Crystals of four elements: calculated median optical transition energy and reflectance at 589 nm

For 11 crystals of four elements, the median optical transition energy and reflectance at 589 nm given below were obtained from r2SCAN (shifted to the evGW0@r2SCAN gap) calculations performed in VASP. It should be kept in mind that such calculations do not show whether every crystal listed can be made. Some have so far been described only on paper.

| crystal | median optical transition energy (eV) | reflectance at 589 nm (%) |
|---|---|---|
| LaScAl2O6 (P-3m1) | 12.319 | 9 |
| LaYAl2O6 (P-3m1) | 12.117 | 9 |
| LaYAl2O6 (P4/mmm) | 11.084 | 11 |
| Ba2HfTiO6 (P4/mmm) | 10.233 | 13 |
| Mg2GaAgS4 (I-42m) | 8.220 | 14 |
| Mg2InAgS4 (I-42m) | 7.859 | 14 |
| AlGa4In3N8 (Pm) | 7.805 | 20 |
| Sc2In2N3F3 (C2) | 7.104 | 15 |
| Sc2In2P3F3 (C2) | 4.591 | 28 |
| AlGa4In3As8 (Pm) | 4.575 | 32 |
| Sc2In2As3F3 (C2) | 3.644 | 35 |

Along Sc2In2N3F3 15 %, Sc2In2P3F3 28 %, Sc2In2As3F3 35 %, where one element descends its group in the periodic table, every step raises the reflectance at 589 nm. For the majority of entries, a higher median optical transition energy is accompanied by a lower reflectance at 589 nm.

The tendency does not hold for AlGa4In3N8 relative to Sc2In2N3F3: with 7.805 eV against 7.104 eV, AlGa4In3N8 has the higher median optical transition energy, but its reflectance at 589 nm of 20 % is higher than that of Sc2In2N3F3, 15 %. For the 6 crystals that contain indium, the reflectance at 589 nm averages 24 %. The other crystals average 11 %.